Calculated maximum zone-centre phonon frequency without LO shift and density of 13 crystals of space group P6/mmm. Method PBE, program VASP 6.6.1.

\begin{tabular}{lrr}
\hline
crystal & max. phonon at Γ, no LO shift (cm⁻¹) & density (g/cm³) \\
\hline
Li3P & 541.49 & 1.09 \\
LiC6 & 1404.15 & 2.17 \\
BaLi2 & 281.17 & 2.22 \\
RbNa3O2 & 278.23 & 2.93 \\
NaIn2 & 131.94 & 5.14 \\
WSe3 & 253.34 & 5.32 \\
Mg2Bi & 240.21 & 5.41 \\
ZrB2 & 762.73 & 6.07 \\
In & 90.25 & 6.77 \\
Zn & 182.34 & 6.94 \\
Ag2Bi & 120.23 & 10.32 \\
CdHg2 & 65.61 & 10.83 \\
Hg & 49.51 & 11.04 \\
\hline
\end{tabular}

Density ranges from 1.09 g/cm³ for Li3P to 11.04 g/cm³ for Hg. Where maximum zone-centre phonon frequency without LO shift is higher, density is mostly lower.

An exception is ZrB2: its maximum zone-centre phonon frequency without LO shift is higher than that of RbNa3O2 (762.73 cm⁻¹ against 278.23 cm⁻¹), yet its density is higher (6.07 g/cm³ against 2.93 g/cm³). Averaged over the 3 crystals that contain lithium, density is 1.83 g/cm³. The remaining crystals average 7.08 g/cm³.